A comparison of density, elastic constant C13 and minimum optical phonon frequency across crystals that contain arsenic

Here we consider 16 crystals that contain arsenic and report their density, elastic constant C13 and minimum optical phonon frequency, which were calculated at the PET-OMAD-S level with UPET 0.3.1.

| crystal | density (g/cm³) | C13 (GPa) | min. optical phonon at Γ (cm⁻¹) |
|---|---|---|---|
| K2Ca2SbAs (P4mm) | 2.796 | 15 | 46.1 |
| MgGeAsP (R3m) | 3.572 | 41 | 56.6 |
| KSnAs (P6_3mc) | 4.187 | 17 | 36.5 |
| Al3In2As5 (R3m) | 4.561 | 34 | 32.5 |
| Ga3AsP2 (P3m1) | 4.574 | 36 | 59.2 |
| NaAsSe2 (R3m) | 4.609 | 21 | 68.4 |
| AlGa2As3 (I-4m2) | 4.749 | 48 | 69.8 |
| B2AsN (P-4m2) | 4.828 | 152 | 297.8 |
| ScAl2Ga4AsN8 (I-4m2) | 4.919 | 134 | 79.4 |
| GaIn4As5 (R3m) | 5.519 | 31 | 30.8 |
| PbAs2O6 (P-31m) | 6.448 | 63 | 80.8 |
| AlIn4Sb4As (R-3m) | 6.813 | 49 | 40.8 |
| Zn4HgAs3 (P4/mmm) | 7.257 | 29 | 39.6 |
| HgSnAsN (P3m1) | 7.664 | 35 | 44.6 |
| Cu2As (P4/nmm) | 8.136 | 95 | 71.5 |
| LaRu2As2 (I4/mmm) | 8.905 | 73 | 88.8 |

Among these crystals, B2AsN has the highest elastic constant C13, at 152 GPa, while K2Ca2SbAs has the lowest, at 15 GPa. In most cases, a crystal with a higher elastic constant C13 than another also has a higher minimum optical phonon frequency. Not every pair follows this pattern. Although Al3In2As5 has a higher elastic constant C13 than K2Ca2SbAs, 34 GPa versus 15 GPa, its minimum optical phonon frequency of 32.5 cm⁻¹ is lower than that of K2Ca2SbAs, which is 46.1 cm⁻¹. Another exception is found in AlIn4Sb4As and NaAsSe2. Here AlIn4Sb4As has the higher elastic constant C13, 49 GPa against 21 GPa for NaAsSe2, while its minimum optical phonon frequency of 40.8 cm⁻¹ is lower than that of NaAsSe2, which is 68.4 cm⁻¹.